VASP 6.6.1 calculations with PBE supplied the densities of the 9 crystals that contain nitrogen tabulated below. Only the formula is needed for the mean atomic mass, which is therefore not a result of the calculations.

```
crystal  structure  density (g/cm³)  mean atomic mass (u)
Zr2BN3        Amm2              6.0                  39.2
Mg2ZnN2     I4/mmm              3.9                  28.4
AlN         P6_3/m              2.9                  20.5
SiBN2       Pna2_1              2.8                  16.7
AlN           Fdd2              3.5                  20.5
Ge3N          R-3m              4.8                  58.0
GeSn2N2      P-3m1              6.5                  67.6
TlPdN       P4/mmm              8.4                 108.3
ScSb2N3     P4/mmm              5.5                  55.1
```

A higher mean atomic mass goes, on the whole, with a higher density. Against the trend, Ge3N combines a higher mean atomic mass than Zr2BN3 (58.0 u versus 39.2 u) with a lower density (4.8 g/cm³ versus 6.0 g/cm³).

Density is mean atomic mass over volume per atom. The atoms of Ge3N are heavier than those of Zr2BN3, but each takes up 19.93 Å³ rather than 10.93 Å³, so Ge3N ends up less dense. Of the crystals listed, TlPdN has the highest density, 8.4 g/cm³, and SiBN2 the lowest, 2.8 g/cm³.